For 14 crystals that contain antimony, the volume per atom, effective hole mass and bulk modulus were calculated with PBEsol in VASP 6.6.1, and the results are collected below. It should be kept in mind that such calculations do not establish that all of these crystals can be prepared, since some of them exist only on paper.

| crystal | structure | volume per atom (Å³) | hole mass (mₑ) | bulk modulus (GPa) |
|---|---|---|---|---|
| BaTaSbO6 | P312 | 15.8 | 1.9 | 92 |
| Ba2BiSbCl2O4 | Amm2 | 20.8 | 3.1 | 45 |
| InBSbP | R3m | 21.5 | 0.2 | 77 |
| ZnSiSbAs | I2_12_12_1 | 24.2 | 0.1 | 64 |
| Al3SbAs2 | Cmc2_1 | 24.9 | 0.3 | 65 |
| Al4Sb2AsP | Pm | 25.3 | 0.3 | 64 |
| Al3GaSb3P | Pm | 26.7 | 0.2 | 59 |
| Al2InSbAs2 | I-4m2 | 26.7 | 0.1 | 60 |
| LiSbTe2 | P-3m1 | 27.4 | 0.3 | 35 |
| Al3InSb3As | R3m | 28.8 | 0.2 | 54 |
| Ca3SbCl3 | Pm-3m | 29.2 | 0.3 | 35 |
| Bi3SbTe3S3 | Cm | 29.6 | 0.3 | 26 |
| CsMgSb | P4/nmm | 35.4 | 0.5 | 19 |
| BaCa2Sb2 | P-3m1 | 37.6 | 0.5 | 32 |

The volume per atom and the bulk modulus largely run against each other: a larger volume per atom usually comes with a lower bulk modulus. Not every pair fits, however. Compared with Ba2BiSbCl2O4, Al4Sb2AsP has the larger volume per atom, 25.3 Å³ against 20.8 Å³, and still its bulk modulus of 64 GPa is higher than the 45 GPa of Ba2BiSbCl2O4. The 3 crystals that contain phosphorus have a mean bulk modulus of 67 GPa, against 48 GPa for the others.